Table of distance to the site's neighbours, change in volume per atom and substitution energy for gallium-doped crystals

For 9 gallium-doped crystals, the distance to the site's neighbours, change in volume per atom and substitution energy given below were calculated with PBEsol using GPAW 26.7.0.

```
crystal     crystal structure                      defect  mean distance to neighbours (Å)  change in volume (%)  substitution energy (eV)
Si                        R-3  Ga-doped, cell of 32 atoms                            2.451                  0.11                      0.47
Ge6Te5S                    P1  Ga-doped, cell of 24 atoms                            2.949                 -1.35                     -0.15
YSi2                   P6/mmm  Ga-doped, cell of 24 atoms                            2.413                  0.53                     -0.16
GeSe2                    Fdd2  Ga-doped, cell of 36 atoms                            2.429                  6.43                      0.20
SiGe3                   P-6m2  Ga-doped, cell of 32 atoms                            2.426                  0.45                      0.13
SiGe5                    C2/m  Ga-doped, cell of 24 atoms                            2.435                  0.13                      0.25
AlCuTe2                 I-42d  Ga-doped, cell of 32 atoms                            2.644                  0.00                      0.19
Ge                   P6_3/mmc  Ga-doped, cell of 36 atoms                            2.439                 -0.81                      0.06
Cu2ZnSnSe4                I-4  Ga-doped, cell of 32 atoms                            2.449                 -1.62                     -0.52
```

- In most cases the distance to the site's neighbours is smaller where the change in volume per atom is larger.
- Ga-doped Si departs from this: its change in volume per atom is larger than that of Ga-doped Ge (0.11 % against -0.81 %), yet its distance to the site's neighbours is larger (2.451 Å against 2.439 Å).
- The largest change in volume per atom, 6.43 %, belongs to Ga-doped GeSe2, the smallest, -1.62 %, to Ga-doped Cu2ZnSnSe4.